# Density and mean nearest-neighbour distance in a set of crystals that contain antimony

Here I have collected density and mean nearest-neighbour distance for 17 crystals that contain antimony. All values were calculated with PET-MAD-S 1.6, using UPET.

| crystal | density (g/cm³) | mean nearest-neighbour distance (Å) |
|---|---|---|
| CaZnCdSb2 (P3m1) | 5.606 | 2.873 |
| AlGaIn2Sb4 (P-4m2) | 5.271 | 2.719 |
| AlGaIn2Sb2As2 (P-4m2) | 5.217 | 2.611 |
| Ga2B3SbN6 (P3m1) | 5.611 | 1.703 |
| In4SbAs2N (Cm) | 5.912 | 2.429 |
| In2BSb3 (Imm2) | 5.932 | 2.474 |
| KNi2Sb2P2 (Immm) | 4.908 | 2.453 |
| Al2Ga2Sb3As (R3m) | 4.780 | 2.584 |
| LiSbS3 (R3c) | 3.711 | 2.479 |
| GaPd2Sb (Pmn2_1) | 9.362 | 2.587 |
| AlBSbN (Pmm2) | 4.927 | 1.893 |
| KMgSb (P4/nmm) | 3.234 | 3.153 |
| Al4SbAs2P (Cm) | 3.575 | 2.445 |
| GaIn3Sb2P2 (Cmm2) | 5.229 | 2.551 |
| In3SbAsN (P3m1) | 6.021 | 2.451 |
| AlGaIn4Sb3As3 (Cm) | 5.351 | 2.615 |
| Na2LiSbI6 (P4/m) | 4.032 | 3.084 |

Across these crystals, the density does not follow the mean nearest-neighbour distance in any obvious way. With mean nearest-neighbour distances of 2.587 Å and 2.615 Å, GaPd2Sb and AlGaIn4Sb3As3 are close in mean nearest-neighbour distance, yet the density is 9.362 g/cm³ for GaPd2Sb and 5.351 g/cm³ for AlGaIn4Sb3As3. Some of these crystals exist only on paper, and calculations of this kind cannot show whether all of them can be made.